### Data for crystals of four elements: calculated mean nearest-neighbour distance, net spin moment per atom and formation energy

Listed here are 8 crystals of four elements with their mean nearest-neighbour distance, net spin moment per atom and formation energy. These are calculated values, obtained with PBE in the unnamed plane-wave code, not measurements.

| crystal | structure | mean nearest-neighbour distance (Å) | net moment per atom (μB) | formation energy (eV/atom) |
|---|---|---|---|---|
| Sr2MgReO6 | Fm-3m | 2.11 | 0.097 | −2.4648 |
| Fe2RuBiO6 | R3 | 2.00 | 0.099 | −1.0259 |
| Fe3NiSb7As | Pm | 2.52 | 0.155 | −0.0760 |
| Fe3Ni3P4Cl4 | Imm2 | 2.23 | 0.166 | −0.1678 |
| La4NiS6O | P6_3mc | 2.52 | 0.167 | −2.0514 |
| La2NiSnO6 | P2_1/c | 2.16 | 0.200 | −2.3430 |
| Sc2Ni2N3Cl3 | P-6m2 | 2.15 | 0.240 | −0.5630 |
| Ba2MnSnO6 | P4/mmm | 2.16 | 0.300 | −2.1424 |

Among these crystals the net spin moment per atom is largest for Ba2MnSnO6 and smallest for Sr2MgReO6, with values of 0.300 μB and 0.097 μB. Sorting the table by the mean nearest-neighbour distance leaves the net spin moment per atom without any clear pattern.